Table of maximum atomic spin moments for crystals of space group Imm2

The following table collects the calculated maximum atomic spin moments of 8 crystals of space group Imm2. The calculations were carried out in GPAW at the PBE level. Before these calculations, the structures were relaxed with PBEsol. The mean atomic mass is determined by the formula alone and requires no calculation.

| crystal | max. spin moment of an atom (μB) | mean atomic mass (u) |
|---|---|---|
| Ga3Fe3N4Cl4 | 3.272 | 41 |
| FeCoPd | 2.754 | 74 |
| FeCoPt | 2.713 | 103 |
| NbV2WO8 | 1.677 | 42 |
| CoNiCu | 1.661 | 60 |
| Fe3CoB4 | 1.516 | 34 |
| K2OsBr2Cl4 | 1.313 | 63 |
| Zr2TaRuO8 | 0.775 | 49 |

The largest maximum atomic spin moment in the table belongs to Ga3Fe3N4Cl4, with 3.272 μB, and the smallest to Zr2TaRuO8, with 0.775 μB. For the crystals in the table, the maximum atomic spin moment does not follow the mean atomic mass in any evident way.